## Computed formation energy, volume per atom and density of states near the Fermi level for a set of crystals of space group Pmmm

For 7 crystals of space group Pmmm, the formation energy, volume per atom and density of states near the Fermi level given below were obtained from PW91 calculations performed with SIESTA.

| crystal | formation energy (eV/atom) | volume per atom (Å³) | DOS within 0.2 eV of the Fermi level (states/eV per atom) |
|---|---|---|---|
| Ni2CuIr | 0.05 | 12.136 | 1.49 |
| FeCoNiPt | -0.16 | 12.517 | 0.74 |
| Sc4AlInOs2 | -0.53 | 18.915 | 0.33 |
| Re7W | 0.10 | 15.236 | 0.84 |
| Sc4AlInIr2 | -0.76 | 19.127 | 0.56 |
| Sc4AlInRu2 | -0.60 | 18.903 | 0.37 |
| Sc4AlInFe2 | -0.30 | 18.118 | 0.37 |

Among the crystals considered, Sc4AlInIr2 has the largest volume per atom (19.127 Å³) and Ni2CuIr the smallest (12.136 Å³). In general, a higher formation energy is accompanied by a smaller volume per atom. Not all crystals follow this pattern. The formation energy is higher for Sc4AlInOs2 (-0.53 eV/atom) than for Sc4AlInRu2 (-0.60 eV/atom), whereas the volume per atom of Sc4AlInOs2 (18.915 Å³) is larger than that of Sc4AlInRu2 (18.903 Å³). The 4 crystals that contain indium have a mean volume per atom of 18.766 Å³, compared with 13.296 Å³ for the remainder.

A slight overestimate of the volume is usual for PW91, and the densities are correspondingly slightly underestimated.